Formation energy, density and mean nearest-neighbour distance for crystals of three elements

The table lists the formation energy, density and mean nearest-neighbour distance of 12 crystals of three elements, calculated with r2SCAN in VASP. The mean atomic mass follows directly from the formula and was not calculated.

| crystal | mean atomic mass (u) | formation energy (eV/atom) | density (g/cm³) | mean nearest-neighbour distance (Å) |
|---|---|---|---|---|
| La5Sn3Cl (P6_3/mcm) | 120.68 | -1.227 | 6.419 | 3.23 |
| RbCdI3 (P6_3mc) | 115.72 | -1.238 | 4.493 | 3.23 |
| BaGa2Au3 (P-3m1) | 144.61 | -0.510 | 10.705 | 2.80 |
| Ti4Al3Mo (Cm) | 46.05 | -0.283 | 4.746 | 2.72 |
| KZnP (P6_3/mmc) | 45.15 | -0.587 | 3.102 | 2.71 |
| LaSiGe (I-4m2) | 79.88 | -0.712 | 5.766 | 2.71 |
| In3SbAs2 (I-4m2) | 102.68 | -0.322 | 5.557 | 2.69 |
| Cd3TeSe2 (P3m1) | 103.80 | -0.671 | 5.565 | 2.69 |
| Sr4H7F (P-43m) | 31.38 | -1.088 | 3.128 | 2.53 |
| BaTaO3 (P6_3/mmc) | 73.26 | -3.135 | 8.582 | 2.20 |
| SrSn6N8 (Imm2) | 60.80 | 0.037 | 5.419 | 2.07 |
| Ge2SnO6 (C2) | 40.00 | -1.680 | 4.520 | 1.77 |

The mean atomic mass tends to be higher where the density is higher. This does not hold for BaTaO3 and RbCdI3. The density of BaTaO3, 8.582 g/cm³, exceeds the 4.493 g/cm³ of RbCdI3, but the mean atomic mass of BaTaO3 is lower: 73.26 u against 115.72 u. RbCdI3 is less dense than BaTaO3 because its atoms occupy more space (42.8 Å³ against 14.2 Å³ per atom). This outweighs the higher mean atomic mass of RbCdI3. Range of the density: from 3.102 g/cm³ for KZnP to 10.705 g/cm³ for BaGa2Au3.